On the band gap and mean nearest-neighbour distance of crystals of space group C2

We consider here 9 crystals of space group C2, whose band gap and mean nearest-neighbour distance were computed with AM05 in VASP 6.6.1 and are listed in the table that follows.

| crystal | band gap (eV) | mean nearest-neighbour distance (Å) |
|---|---|---|
| Mg10GeBi | 0.00 | 3.07 |
| RhRu | 0.00 | 2.62 |
| Al3GaOs2 | 0.45 | 2.57 |
| Zn4Te2SeS | 0.97 | 2.46 |
| Si5Ge6Sn | 0.46 | 2.42 |
| W2Mo4Si3 | 0.00 | 2.40 |
| Li4ZrPbO6 | 2.57 | 2.08 |
| Si3GeO8 | 4.69 | 1.63 |
| GeC3O8 | 3.88 | 1.41 |

At 3.07 Å, the mean nearest-neighbour distance of Mg10GeBi is the largest in the table, whereas that of GeC3O8, at 1.41 Å, is the smallest. A larger band gap tends to go with a smaller mean nearest-neighbour distance in this table. Compare Al3GaOs2 with W2Mo4Si3. With 0.45 eV against 0.00 eV, Al3GaOs2 has a larger band gap, yet its mean nearest-neighbour distance of 2.57 Å is larger than the 2.40 Å of W2Mo4Si3.